**A look at density, elastic constant C12, formation energy and Poisson's ratio in crystals that contain ruthenium**

The table below lists the density, elastic constant C12, formation energy and Poisson's ratio of 11 crystals that contain ruthenium, all calculated with MACE-MPA-0 in MACE.

| crystal | structure | density (g/cm³) | C12 (GPa) | formation energy (eV/atom) | Poisson's ratio |
|---|---|---|---|---|---|
| Al2Ru | I4/mmm | 6.22 | 127.36 | -0.6904 | 0.2331 |
| Ba2RuPbO6 | P4/mmm | 7.42 | 60.63 | -1.8271 | 0.2604 |
| Al2CuRu | P4/mmm | 6.76 | 107.31 | -0.5309 | 0.2646 |
| CoNiRu2 | P3m1 | 10.51 | 163.25 | 0.1239 | 0.2712 |
| TaAlCoRu | P4mm | 10.92 | 175.51 | -0.5205 | 0.3108 |
| Ta3GaRu2 | P4/mmm | 13.77 | 139.62 | -0.2531 | 0.3403 |
| Al3NiCuRu | P3m1 | 6.51 | 121.85 | -0.5435 | 0.3409 |
| Hf3Ru3BiAs2 | P3 | 12.56 | 136.46 | -0.5404 | 0.3445 |
| HfRuSi | half-Heusler | 9.32 | 110.24 | -0.4615 | 0.3572 |
| NaRu2BiO6 | P4/mmm | 7.11 | 98.06 | -1.1584 | 0.3723 |
| CoNi2Ru2Si10 | R3m | 5.20 | 136.58 | -0.3689 | 0.4259 |

As a rule, elastic constant C12 and formation energy rise together in this table. Al2Ru and Al2CuRu go against this tendency. Al2Ru has the higher elastic constant C12 (127.36 GPa against 107.31 GPa), yet its formation energy is lower than that of Al2CuRu: -0.6904 eV/atom compared with -0.5309 eV/atom. Looking at elastic constant C12 alone, TaAlCoRu leads with 175.51 GPa, and Ba2RuPbO6 trails with 60.63 GPa. The 3 crystals that contain cobalt have a mean elastic constant C12 of 158.45 GPa, the others one of 112.69 GPa.